Sheets that contain sulfur and their calculated effective hole mass and effective electron mass

In this exercise we examine 11 sheets that contain sulfur. The table reports their effective hole mass and effective electron mass, each calculated with r2SCAN+rVV10 as implemented in VASP. The crystal structures used here had previously been relaxed with PBE+D3(BJ).

```json
[
  {"crystal": "MoS2", "form": "3 layers", "hole mass (mₑ)": 0.74, "electron mass (mₑ)": 0.64},
  {"crystal": "WSeS", "form": "3 layers", "hole mass (mₑ)": 0.96, "electron mass (mₑ)": 0.59},
  {"crystal": "MoSeS", "form": "single layer", "hole mass (mₑ)": 0.64, "electron mass (mₑ)": 0.53},
  {"crystal": "GaS", "form": "3 layers", "hole mass (mₑ)": 4.24, "electron mass (mₑ)": 0.52},
  {"crystal": "PtSnSe3S", "form": "single layer", "hole mass (mₑ)": 0.40, "electron mass (mₑ)": 0.48},
  {"crystal": "Hf2SnS6", "form": "2 layers", "hole mass (mₑ)": 0.45, "electron mass (mₑ)": 0.45},
  {"crystal": "Sn2SeS3", "form": "3 layers", "hole mass (mₑ)": 0.54, "electron mass (mₑ)": 0.37},
  {"crystal": "WS2", "form": "single layer", "hole mass (mₑ)": 0.41, "electron mass (mₑ)": 0.31},
  {"crystal": "Ga2InSe2S", "form": "single layer", "hole mass (mₑ)": 2.48, "electron mass (mₑ)": 0.22},
  {"crystal": "GaInS2", "form": "2 layers", "hole mass (mₑ)": 3.46, "electron mass (mₑ)": 0.22},
  {"crystal": "Sb2TeSeS", "form": "single layer", "hole mass (mₑ)": 0.35, "electron mass (mₑ)": 0.15}
]
```

For these crystals, knowing the effective hole mass tells us little about the effective electron mass.